## A computational survey of density, band gap and mean nearest-neighbour distance in crystals of space group P2/m that contain oxygen

For 9 crystals of space group P2/m that contain oxygen, the density, band gap and mean nearest-neighbour distance given below were computed with SIESTA at the PBEsol level.

```
crystal   density (g/cm³)  band gap (eV)  mean nearest-neighbour distance (Å)
LuScO3              7.578          3.559                                 2.12
YScO3               4.966          3.521                                 2.13
LaScO3              5.601          2.792                                 2.18
Zr3GeO8             5.462          2.108                                 2.01
Ti3SiO8             4.260          1.442                                 1.87
NbW3O8              9.562          0.000                                 1.98
Ti3WO8              5.954          0.000                                 1.94
TaNb2VO8            6.675          0.000                                 1.96
HfW3O8             10.402          0.000                                 1.98
```

With some exceptions, the crystals with a larger band gap also show a larger mean nearest-neighbour distance. One departure from the trend concerns Ti3SiO8 and NbW3O8: the band gap of Ti3SiO8 is larger (1.442 eV versus 0.000 eV), yet its mean nearest-neighbour distance (1.87 Å) is smaller than that of NbW3O8 (1.98 Å). Another deviation is found for LuScO3 relative to LaScO3. Despite a larger band gap (3.559 eV versus 2.792 eV), LuScO3 has a mean nearest-neighbour distance of 2.12 Å, which is smaller than the 2.18 Å obtained for LaScO3.